The following table gives calculated values for the maximum shift of a host atom and outward shift of the neighbours of 18 point defects in crystals that contain zinc. The calculations were carried out in LAMMPS with Stillinger-Weber.

\begin{tabular}{lrrrr}
\hline
crystal & crystal structure & defect & max. shift of a host atom (Å) & mean outward shift of neighbours (Å) \\
\hline
ZnCd3S4 & P3m1 & Cd vacancy (site 3 of 3), −2.4\% biaxial strain in the (0001) plane, cell of 31 atoms & 0.52 & -0.410 \\
Zn2Cd3S5 & Cm & Zn vacancy (site 2 of 2), cell of 29 atoms & 0.37 & -0.332 \\
Zn2SeS & P3m1 & Zn vacancy (site 2 of 6), cell of 35 atoms & 0.34 & -0.328 \\
ZnS & P6\_3mc & Zn vacancy (site 2 of 3), cell of 35 atoms & 0.33 & -0.324 \\
Zn2CdS3 & P3m1 & Zn vacancy (site 1 of 4), cell of 35 atoms & 0.34 & -0.322 \\
Zn3Se2S & P3m1 & Zn vacancy (next to 1 S and 3 Se), cell of 23 atoms & 0.32 & -0.227 \\
Zn2TeS & R3m & S-on-Te antisite, cell of 28 atoms & 0.22 & -0.205 \\
Zn3Hg2SeS4 & R3m & Zn-on-Hg antisite (next to 4 S), cell of 30 atoms & 0.17 & -0.143 \\
Zn3CdTe2SeS & Cm & Se-on-Te antisite, cell of 32 atoms & 0.13 & -0.129 \\
ZnCdTeSe & R3m & Se-on-Te antisite, cell of 28 atoms & 0.13 & -0.127 \\
Zn3CdHg3Te7 & R3m & Zn-on-Hg antisite (site 2 of 3), cell of 42 atoms & 0.13 & -0.116 \\
Zn3CdSe2S2 & Cmm2 & Zn-on-Cd antisite, cell of 32 atoms & 0.11 & -0.112 \\
Zn5Se2S3 & R3m & S-on-Se antisite (site 1 of 2), cell of 30 atoms & 0.09 & -0.071 \\
Zn2Cd2Se3S & Pm & S-on-Se antisite (site 3 of 3), cell of 32 atoms & 0.08 & -0.069 \\
Zn3HgSeS3 & P3m1 & S-on-Se antisite, cell of 32 atoms & 0.08 & -0.068 \\
ZnCd2S3 & Cmc2\_1 & Cd vacancy (site 2 of 2), cell of 23 atoms & 0.06 & -0.018 \\
Zn6SeS5 & Cm & Se-on-S antisite (site 2 of 5), cell of 24 atoms & 0.08 & 0.066 \\
Zn2CdHg2Te5 & Cm & Hg-on-Zn antisite (site 2 of 2), cell of 30 atoms & 0.12 & 0.114 \\
\hline
\end{tabular}

Of the crystals in the table, the Cd vacancy in ZnCd3S4 has the largest maximum shift of a host atom, 0.52 Å, and the Cd vacancy in ZnCd2S3 has the smallest, 0.06 Å. In most cases, a crystal whose outward shift of the neighbours is larger has a maximum shift of a host atom that is smaller. The trend does not hold for the Hg-on-Zn antisite in Zn2CdHg2Te5 and the S-on-Se antisite in Zn2Cd2Se3S. Although the outward shift of the neighbours of the Hg-on-Zn antisite in Zn2CdHg2Te5 is larger (0.114 Å compared with -0.069 Å), its maximum shift of a host atom of 0.12 Å is larger than the 0.08 Å of the S-on-Se antisite in Zn2Cd2Se3S.